This table collects calculated formation energy and volume per atom for 15 crystals that contain copper, obtained with PBE in the unnamed plane-wave code. Calculations of this kind cannot tell whether every crystal in this list can actually be made. Some are known only on paper.

| crystal | formation energy (eV/atom) | volume per atom (Å³) |
|---|---|---|
| Hf2AlCuO6 (R3) | −2.68 | 11.284 |
| GaCuO2 (R3m) | −1.03 | 12.522 |
| AlCuSeS (R3m) | −0.66 | 20.959 |
| NbCu3Se2S2 (Cmm2) | −0.58 | 22.294 |
| CaCuGeSe3 (P-6) | −0.52 | 23.995 |
| Co4CuSi7 (P-43m) | −0.35 | 12.966 |
| Ti2GaCuS6 (P4/mmm) | −0.35 | 20.953 |
| In6CoCu2Pd3 (P2/m) | −0.24 | 19.799 |
| Ti2GaCuSe6 (P4/mmm) | −0.24 | 24.381 |
| Al7NiCu4 (Pmmm) | −0.15 | 15.696 |
| In3Cu2Au2Sn (Pmm2) | −0.09 | 20.297 |
| In2CuAu (Cmmm) | −0.05 | 21.574 |
| Al4NiCu2 (R3m) | −0.05 | 14.145 |
| AlCoCu2 (R-3m) | 0.05 | 12.514 |
| In3Cu5 (P-6m2) | 0.07 | 16.619 |

The volume per atom of Ti2GaCuSe6, 24.381 Å³, is the largest value in the table, and that of Hf2AlCuO6, 11.284 Å³, is the smallest. In this table, the volume per atom and the formation energy show no clear relation. On average, the volume per atom is 22.907 Å³ for the 4 crystals that contain selenium and 16.215 Å³ for the rest.